For this table I ran VASP with BEEF-vdW on 10 crystals that contain oxygen and took their mean nearest-neighbour distance and band gap from the output. Keep in mind that the mean atomic mass is not a computed result. It is fixed by the composition.

| crystal | structure | mean nearest-neighbour distance (Å) | mean atomic mass (u) | band gap (eV) |
|---|---|---|---|---|
| TiO2 | Fd-3m | 1.8236 | 27 | 3.202 |
| Zr4C3O | R-3m | 2.2992 | 52 | 0.000 |
| HfSnO4 | I4_1/a | 2.0280 | 60 | 2.943 |
| ZrHfO4 | Pc | 2.0858 | 56 | 3.880 |
| BaNaTi2O6 | P4/mmm | 2.1517 | 35 | 0.000 |
| Y2CuAgO4 | P-6m2 | 2.0578 | 52 | 2.042 |
| Y2Sc2O | P4/mmm | 2.5299 | 57 | 0.000 |
| Al2O3 | R-3c | 1.8733 | 20 | 6.045 |
| TiNiO3 | R-3 | 1.9194 | 31 | 1.138 |
| Bi2SO2 | Pnnm | 2.3898 | 96 | 0.998 |

There is a loose tendency for crystals with a larger mean nearest-neighbour distance to have a smaller band gap. Compare ZrHfO4 with TiNiO3. The mean nearest-neighbour distance of ZrHfO4 is 2.0858 Å, that of TiNiO3 1.9194 Å, but the band gap of ZrHfO4, 3.880 eV, is larger than that of TiNiO3, 1.138 eV.